**Table of effective hole mass and mean nearest-neighbour distance for crystals of space group P4/mmm**

This table covers 11 crystals of space group P4/mmm. Its columns give the effective hole mass and mean nearest-neighbour distance. The numbers come from r2SCAN calculations run in GPAW.

```
crystal    hole mass (mₑ)  mean nearest-neighbour distance (Å)
CsSnIBrCl            0.05                               3.1187
CsPbIBr2             0.16                               3.2603
Li6BiSb              0.27                               2.8677
Al5InN6              0.45                               1.9919
ZrTiPb2O6            0.46                               2.1577
SrTi2PbO6            0.50                               2.1213
NbInPb2O6            0.67                               2.1531
SrMgBr4              0.82                               3.0394
RbNaH2               0.91                               2.7738
K2IBr                1.16                               3.4366
Ca2ScNbO6            1.38                               2.1013
```

Next, compare the effective hole mass with the mean nearest-neighbour distance. In this table, the two show no clear relation. Which crystal has the largest mean nearest-neighbour distance? The answer is K2IBr, with 3.4366 Å. The smallest mean nearest-neighbour distance is found for Al5InN6, with 1.9919 Å.